**Computed surface energy, band gap and electron affinity for films with (001) faces that contain oxygen**

We calculated the surface energy, band gap and electron affinity of 7 films with (001) faces that contain oxygen with PBEsol, using Quantum ESPRESSO, and collected the results in the table below.

\begin{tabular}{lrrrrr}
\hline
crystal & crystal structure & film & surface energy (J/m²) & band gap (eV) & electron affinity (eV) \\
\hline
NaClO3(001) & P2\_1/m & 6.2 Å & 0.10 & 5.368 & 1.378 \\
CaMoO4(001) & I4\_1/a & 8.5 Å & 0.48 & 3.339 & 4.105 \\
TiGeO4(001) & P-42\_1m & 5.9 Å & 1.06 & 2.878 & 5.066 \\
LaGaO3(001) & Pnma & 5.5 Å & 1.16 & 2.517 & 2.912 \\
Mg3Zn2O5(001) & Immm & 22.5 Å & 2.16 & 1.394 & 2.929 \\
Ge2SnO6(001) & C2/c & 10.6 Å & 1.39 & 1.218 & 6.029 \\
GeO2(001) & rutile & 4.3 Å & 2.38 & 0.688 & 6.225 \\
\hline
\end{tabular}

Ordering the crystals by rising electron affinity puts them roughly in order of falling band gap. CaMoO4(001) and LaGaO3(001) run the other way. The electron affinity of CaMoO4(001), at 4.105 eV, is larger than the 2.912 eV of LaGaO3(001), yet the band gap of CaMoO4(001) is larger, at 3.339 eV against 2.517 eV.